## Data on minimum direct gap, density and volume per atom for crystals that contain gallium

Calculations with revPBE+D3(BJ) in VASP supplied the minimum direct gap, density and volume per atom shown here for 8 crystals that contain gallium. Mean atomic mass is not a calculated result but follows from the chemical formula.

```
crystal             mean atomic mass (u)  minimum direct gap (eV)  density (g/cm³)  volume per atom (Å³)
Ga2TeSe (R3m)                       86.5                      0.2            5.417                  26.5
GaInN2 (P-4m2)                      53.1                      0.3            6.547                  13.5
Ga2TeSe (P-3m1)                     86.5                      0.4            5.410                  26.5
GaAs (zinc blende)                  72.3                      0.6            5.321                  22.6
Al2Ga3InN6 (P3m1)                   38.5                      0.8            5.442                  11.7
GaInP2 (P-4m2)                      61.6                      1.1            4.556                  22.5
Al2GaAs3 (P3m1)                     58.1                      1.3            4.294                  22.5
Al2Ga3InP6 (P3m1)                   47.0                      1.4            3.765                  20.7
```

Crystals with a larger minimum direct gap mostly have a lower density, though there are exceptions. For Al2Ga3InN6 (minimum direct gap 0.8 eV, density 5.442 g/cm³) and Ga2TeSe (P-3m1) (minimum direct gap 0.4 eV, density 5.410 g/cm³), the tendency fails: the larger minimum direct gap belongs to Al2Ga3InN6, yet its density is higher.